For 9 point defects in crystals that contain silicon, the outward shift of the neighbours and defect formation energy listed in the table are results of calculations carried out with VASP at the PBEsol level.

| crystal | crystal structure | defect | mean outward shift of neighbours (Å) | defect formation energy (eV) |
|---|---|---|---|---|
| CeCu2Si2 | I4/mmm | Ce vacancy, cell of 24 atoms | −0.012 | 4.5 |
| Ru4Si3Ge | R3 | Ru vacancy (next to 2 Ge, 6 Ru and 5 Si), cell of 31 atoms | −0.066 | 1.3 |
| Si5Ge2 | R3m | Ge vacancy (site 4 of 4), cell of 41 atoms | −0.394 | 3.2 |
| PdPtSi2 | P2_1/m | Pd vacancy, cell of 31 atoms | −0.094 | 1.8 |
| Si4Ge3Sn2C3 | Pmm2 | C-on-Sn antisite, cell of 24 atoms | −0.552 | 3.5 |
| RuSi | P2_13 | Ru vacancy, cell of 31 atoms | −0.065 | 0.2 |
| WMoSi3Ge | P4mm | W-on-Ge antisite, cell of 24 atoms | 0.001 | 2.8 |
| WSi2 | I4/mmm | W-on-Si antisite, −1.2% biaxial strain in the (001) plane, cell of 27 atoms | 0.020 | 3.6 |
| FePdSi4 | R-3m | Pd vacancy, cell of 23 atoms | −0.063 | 2.9 |

At one end of the range of defect formation energies stands the Ce vacancy in CeCu2Si2 with 4.5 eV, at the other the Ru vacancy in RuSi with 0.2 eV. Across the table, the defect formation energy and the outward shift of the neighbours appear largely unrelated. Throughout, the defects are taken to be neutral, and their energies are referred to the pure elements with which atoms are exchanged.